On the effective electron mass, effective hole mass and band gap of crystals that contain oxygen

The following table gives the calculated effective electron mass, effective hole mass and band gap of 6 crystals that contain oxygen. The calculations were carried out with HSE06 in the unnamed code. The geometries had been obtained in advance by relaxation with r2SCAN+rVV10. The column of mean atomic masses is derived from the formulae and does not depend on the calculations.

\begin{tabular}{lrrrrr}
\hline
crystal & structure & electron mass (mₑ) & mean atomic mass (u) & hole mass (mₑ) & band gap (eV) \\
\hline
NiPtO4 & P-3m1 & 1.122 & 53 & 2.167 & 1.278 \\
CO2 & rutile & 0.708 & 15 & 2.929 & 8.427 \\
Sr3PbO4 & Amm2 & 0.700 & 67 & 0.289 & 2.666 \\
NaCNO & Cm & 0.641 & 16 & 2.404 & 6.130 \\
PbO & P6\_3mc & 0.517 & 112 & 1.158 & 2.381 \\
SrPb3O4 & Pm & 0.346 & 97 & 0.904 & 2.699 \\
\hline
\end{tabular}

At one end of the range lies NiPtO4, with an effective electron mass of 1.122 mₑ, and at the other end lies SrPb3O4, with an effective electron mass of 0.346 mₑ. As a rule, though not without exceptions, the crystals with the larger effective electron masses are those with the lower mean atomic masses. Comparison of NiPtO4 with CO2 shows a departure from this pattern. The effective electron mass of NiPtO4 is larger (1.122 mₑ compared with 0.708 mₑ), whereas its mean atomic mass is higher (53 u compared with 15 u). Although CO2 and Sr3PbO4 hardly differ in the effective electron mass, at 0.708 mₑ and 0.700 mₑ, a clear difference is seen in the mean atomic mass, at 15 u and 67 u.